**Calculated band gap, surface energy and work function for films with (11-20) faces**

This table covers 11 films with (11-20) faces. Its columns give the band gap, surface energy and work function. The numbers come from PBEsol calculations run in VASP.

| crystal | crystal structure | film | band gap (eV) | surface energy (J/m²) | work function (eV) |
|---|---|---|---|---|---|
| BaSi2(11-20) | P6/mmm | 16.4 Å | 0.0 | 0.5 | 3.134 |
| CaMgSi(11-20) | P-6m2 | 4.6 Å | 0.0 | 0.8 | 3.285 |
| SrMn2As2(11-20) | P-3m1 | 4.0 Å | 0.0 | 0.9 | 3.469 |
| SrMgCuSb2(11-20) | P3m1 | 6.7 Å | 0.0 | 0.5 | 3.516 |
| SrGaCu2(11-20) | R-3m | 8.4 Å | 0.0 | 1.1 | 3.610 |
| ZrSiC2(11-20) | P3m1 | 8.3 Å | 0.0 | 1.3 | 3.995 |
| TaNbP2(11-20) | P-6m2 | 8.2 Å | 0.0 | 2.7 | 4.189 |
| InAg(11-20) | P3m1 | 6.2 Å | 0.0 | 0.6 | 4.289 |
| MoC(11-20) | WC type | 8.7 Å | 0.0 | 3.7 | 4.331 |
| MnSb(11-20) | NiAs type | 8.0 Å | 0.0 | 1.2 | 4.355 |
| Mn3Cd2Te5(11-20) | R3m | 6.8 Å | 0.0 | 0.3 | 4.769 |

We looked for a connection between the work function and the surface energy. In this table, none is clearly visible. Let us start with the surface energy. MoC(11-20) has the highest surface energy in the table, at 3.7 J/m². Mn3Cd2Te5(11-20) has the lowest, at 0.3 J/m². A similar work function does not mean a similar surface energy. InAg(11-20) has 4.289 eV and MoC(11-20) has 4.331 eV. Yet their surface energy values are 0.6 J/m² and 3.7 J/m².